### Crystals of space group Pa-3, Debye temperature, density and elastic constant C11 from calculation

The table lists the calculated Debye temperature, density and elastic constant C11 of 8 crystals of space group Pa-3, obtained with SevenNet-0 in SevenNet.

| crystal | elastic Debye temperature (K) | density (g/cm³) | C11 (GPa) |
|---|---|---|---|
| IrO2 | 434.30 | 12.396 | 398.7 |
| TiO2 | 728.45 | 4.566 | 388.4 |
| RuO2 | 518.87 | 7.522 | 372.0 |
| PtAs2 | 204.32 | 10.298 | 174.9 |
| NiAs2 | 241.32 | 7.132 | 144.4 |
| PdAs2 | 167.98 | 7.515 | 131.5 |
| PdSe2 | 107.93 | 7.221 | 82.9 |
| PdTe2 | 105.50 | 8.017 | 77.9 |

In most cases the Debye temperature is higher where the elastic constant C11 is higher. Although the elastic constant C11 of IrO2 is higher than that of TiO2 (398.7 GPa against 388.4 GPa), its Debye temperature is lower (434.30 K against 728.45 K).

Down the group the elastic constant C11 neither rises nor falls steadily: NiAs2 144.4 GPa, PdAs2 131.5 GPa, PtAs2 174.9 GPa. The 3 crystals that contain oxygen have a mean elastic constant C11 of 386.4 GPa, the others one of 122.3 GPa.